For 12 films with (11-20) faces that contain phosphorus, the table reports band gap, electron affinity and ionisation energy as obtained from calculations with PBE. These calculations were carried out in GPAW 26.7.0.

| crystal | crystal structure | film | band gap (eV) | electron affinity (eV) | ionisation energy (eV) |
|---|---|---|---|---|---|
| InBPN(11-20) | R3m | 8.5 Å | 0.178 | 4.620 | 4.80 |
| Al3As2P(11-20) | P3m1 | 7.9 Å | 1.227 | 4.250 | 5.48 |
| CdSnBiP(11-20) | R3m | 8.9 Å | 0.478 | 4.210 | 4.69 |
| InBP2(11-20) | R3m | 3.7 Å | 1.170 | 4.194 | 5.36 |
| Al8BiSbAs4P2(11-20) | – | 8 Å, Bi at the surface | 0.921 | 4.093 | 5.01 |
| In3Sb2P(11-20) | P3m1 | 9.1 Å | 0.786 | 3.976 | 4.76 |
| Lu2Sc2BiSb2P(11-20) | – | 9 Å, P at the surface | 0.169 | 3.939 | 4.11 |
| Al2Ga2SbP2N(11-20) | – | 8 Å, N at the surface | 1.310 | 3.889 | 5.20 |
| In2SbP(11-20) | P3m1 | 4.4 Å | 1.634 | 3.598 | 5.23 |
| GaAlP2(11-20) | R3m | 3.9 Å | 2.145 | 3.587 | 5.73 |
| Cs4PBr(11-20) | R-3m | 6.2 Å | 0.147 | 1.654 | 1.80 |
| K4ZnP2(11-20) | R-3m | 5.7 Å | 0.536 | 1.562 | 2.10 |

Crystals with a larger band gap tend to have a higher ionisation energy. The trend does not hold for Al2Ga2SbP2N(11-20) relative to InBP2(11-20). The band gap is larger for Al2Ga2SbP2N(11-20) (1.310 eV) than for InBP2(11-20) (1.170 eV). The ionisation energy of Al2Ga2SbP2N(11-20) (5.20 eV) is nonetheless lower than that of InBP2(11-20) (5.36 eV). In2SbP(11-20) likewise breaks the pattern relative to Al3As2P(11-20). It has the larger band gap of the two, 1.634 eV compared with 1.227 eV. Its ionisation energy is nonetheless lower, 5.23 eV compared with 5.48 eV.